### Table of Young's modulus and maximum zone-centre phonon frequency without LO shift for crystals of four elements

PET-OMat-S calculations in UPET gave the Young's modulus and maximum zone-centre phonon frequency without LO shift listed here for 11 crystals of four elements. The mean atomic mass was not calculated but followed from the formula.

| crystal | structure | Young's modulus (GPa) | mean atomic mass (u) | max. phonon at Γ, no LO shift (cm⁻¹) |
|---|---|---|---|---|
| NiPtIr2Ge4 | Pm | 176.2 | 116.09 | 262.6 |
| ZnHgSeS | P4/mmm | 71.1 | 94.25 | 180.7 |
| CuPtSeO | R3m | 99.7 | 88.40 | 527.7 |
| NiCuTeSe | R3m | 77.7 | 82.20 | 184.5 |
| Ta3CrMo2N6 | C2/m | 468.1 | 72.57 | 620.6 |
| AlFeNi3Pd3 | P-4m2 | 166.3 | 72.27 | 298.3 |
| Zr2Ta2VN5 | P-6m2 | 434.5 | 66.53 | 602.3 |
| Fe2Co2Ni3Pd | Pmm2 | 203.6 | 64.01 | 267.2 |
| TaNbMoSi6 | P2 | 321.8 | 59.81 | 411.6 |
| NbCoNiSi2 | I-4m2 | 230.3 | 53.34 | 530.2 |
| HfTi3AlN3 | P-6m2 | 312.4 | 48.89 | 578.0 |

Of the crystals listed, Ta3CrMo2N6 had the highest Young's modulus, 468.1 GPa, and ZnHgSeS the lowest Young's modulus, 71.1 GPa. On the whole, a higher Young's modulus went with a higher maximum zone-centre phonon frequency without LO shift in this table. Fe2Co2Ni3Pd and CuPtSeO did not fit the tendency. Fe2Co2Ni3Pd had the higher Young's modulus, 203.6 GPa against 99.7 GPa, and still the lower maximum zone-centre phonon frequency without LO shift, 267.2 cm⁻¹ against 527.7 cm⁻¹. A mean Young's modulus of 408.1 GPa was found for the 3 crystals that contain tantalum, and of 167.2 GPa for the others.